## Mean nearest-neighbour distance and band gap for a set of crystals of space group P6_3mc: calculated values

For 11 crystals of space group P6_3mc, the mean nearest-neighbour distance and band gap were calculated with SCAN using VASP. The results are collected in the following table. The column for mean atomic mass is computed from the formula of each crystal and is independent of the method used.

```
crystal  mean nearest-neighbour distance (Å)  band gap (eV)  mean atomic mass (u)
WC                                    1.9903            0.0                    98
TaC                                   2.0657            0.0                    96
HfC                                   2.1409            1.0                    95
KSnAs                                 2.9183            0.6                    78
WSiC2                                 1.9300            0.0                    59
TaSiC2                                1.9549            0.0                    58
HfSi2C3                               1.9285            1.3                    45
MoSiC2                                1.9262            0.0                    37
NbSiC2                                1.9616            0.0                    36
Si2GeC3                               1.8941            2.2                    27
SiC                                   1.8818            2.6                    20
```

There is a general tendency for the mean nearest-neighbour distance to be larger in crystals with a higher mean atomic mass. The tendency does not hold for WC and KSnAs: with 98 u the mean atomic mass of WC is higher than the 78 u of KSnAs, while the mean nearest-neighbour distance of WC, 1.9903 Å, is smaller than that of KSnAs, 2.9183 Å. No crystal in the table exceeds the mean nearest-neighbour distance of KSnAs, which is 2.9183 Å, and none falls below that of SiC, which is 1.8818 Å.